For 7 crystals that contain selenium we computed the band gap, shear modulus and density at the rVV10 level in the unnamed code. The results are given in the following table.

| crystal | structure | band gap (eV) | shear modulus (GPa) | density (g/cm³) |
|---|---|---|---|---|
| GaInSeS2 | Cmc2_1 | 0.94 | 19 | 4.483 |
| CdPSe3 | R-3 | 0.91 | 16 | 4.964 |
| WMoSe6 | Amm2 | 0.00 | 21 | 6.108 |
| NbW3Se8 | P-6m2 | 0.00 | 30 | 8.126 |
| TiGeSe4 | P2/m | 0.00 | 14 | 5.144 |
| H2SeC4N | P2_1/c | 2.60 | 5 | 2.421 |
| ZrSe2 | I4_1/amd | 0.00 | 29 | 5.100 |

The shear modulus and the density mostly move together here. A crystal with a higher shear modulus usually also has a higher density. The trend does not hold for GaInSeS2 and TiGeSe4. The shear modulus is 19 GPa for GaInSeS2 and 14 GPa for TiGeSe4, while the density is 4.483 g/cm³ for GaInSeS2, which is lower than the 5.144 g/cm³ of TiGeSe4. Of all the crystals listed, NbW3Se8 has the highest shear modulus at 30 GPa, while H2SeC4N has the lowest at 5 GPa.